### Computed band gaps of crystals of space group Pm-3m

The table lists the band gaps of 9 crystals of space group Pm-3m, calculated with r2SCAN in GPAW 26.7.0. A relaxation with PBEsol provides the crystal structures used here. Unlike the other columns, the mean atomic mass follows directly from the formula.

| crystal | band gap (eV) | mean atomic mass (u) |
|---|---|---|
| KNa3F4 | 6.421 | 23.0 |
| Mg3ZnO4 | 3.020 | 25.3 |
| Ca3ZnO4 | 1.753 | 31.2 |
| Sr3ZnO4 | 0.442 | 49.0 |
| MgZn3S4 | 0.179 | 43.6 |
| GaNi3C | 0.000 | 51.6 |
| S | 0.000 | 32.1 |
| ZrTa3C4 | 0.000 | 85.3 |
| AlFe3C | 0.000 | 41.3 |

Crystals with a larger band gap mostly have a lower mean atomic mass. Sr3ZnO4 and S go against this tendency: Sr3ZnO4 has the larger band gap (0.442 eV against 0.000 eV), yet its mean atomic mass is higher (49.0 u against 32.1 u).